Ran 13 crystals of the WC type in MACE with MACE-MPA-0. The table lists the resulting minimum optical phonon frequency, lattice parameter c, maximum zone-centre phonon frequency without LO shift and volume per atom.

| crystal | min. optical phonon at Γ (cm⁻¹) | c (Å) | max. phonon at Γ, no LO shift (cm⁻¹) | volume per atom (Å³) |
|---|---|---|---|---|
| VN | 323.51 | 2.642 | 353 | 8.8 |
| VC | 472.66 | 2.669 | 502 | 9.4 |
| MnCo | 150.96 | 3.987 | 182 | 10.5 |
| TaN | 420.70 | 2.835 | 447 | 10.9 |
| NbN | 524.95 | 2.881 | 547 | 10.9 |
| WP | 290.20 | 3.242 | 314 | 14.4 |
| RuW | 77.13 | 4.441 | 103 | 15.1 |
| TaP | 202.82 | 3.316 | 219 | 15.4 |
| AgMo | 68.73 | 4.935 | 155 | 16.5 |
| AlAg | 116.10 | 4.432 | 228 | 16.9 |
| HfGa | 79.80 | 4.530 | 155 | 19.6 |
| ZrHf | 66.34 | 5.109 | 82 | 23.0 |
| YTe | 135.20 | 4.016 | 145 | 29.3 |

Lattice parameter c runs from 2.642 Å for VN up to 5.109 Å for ZrHf. Where the lattice parameter c is larger, the minimum optical phonon frequency is mostly lower. NbN and VN go against this. Lattice parameter c: 2.881 Å for NbN, 2.642 Å for VN. Minimum optical phonon frequency: 524.95 cm⁻¹ for NbN, 323.51 cm⁻¹ for VN. So NbN has the larger lattice parameter c but the higher minimum optical phonon frequency.